My calculations with PBEsol in SIESTA gave the densities of states near the Fermi level of the 7 crystals of three elements shown in the table. Before these calculations, I had relaxed the crystal structures with r2SCAN. The mean atomic mass follows from the formula of each crystal and was not obtained from the calculations.

| crystal | structure | mean atomic mass (u) | DOS within 0.2 eV of the Fermi level (states/eV per atom) |
|---|---|---|---|
| GaInN2 | P-6m2 | 53.14 | 0.0 |
| AlInO2 | R-3m | 43.45 | 0.1 |
| Lu3ZrTe4 | Pm-3m | 140.82 | 0.8 |
| La2YO2 | I4/mmm | 79.74 | 1.4 |
| TiNb2N3 | P-3m1 | 45.95 | 0.4 |
| TiPtMo2 | P4_2/mmc | 108.71 | 1.3 |
| WMo3N4 | C2/m | 65.96 | 0.4 |

- When I compared the mean atomic mass with the density of states near the Fermi level, a higher mean atomic mass was most of the time linked to a higher density of states near the Fermi level.
- For Lu3ZrTe4 and La2YO2, the relation is reversed. The mean atomic mass of Lu3ZrTe4 is higher (140.82 u against 79.74 u), but its density of states near the Fermi level is lower (0.8 states/eV per atom against 1.4 states/eV per atom).
- The mean density of states near the Fermi level is 0.3 states/eV per atom among the 3 crystals that contain nitrogen and 0.9 states/eV per atom among those that do not.
- At the top of the range for density of states near the Fermi level is La2YO2 with 1.4 states/eV per atom, and at the bottom is GaInN2 with 0.0 states/eV per atom.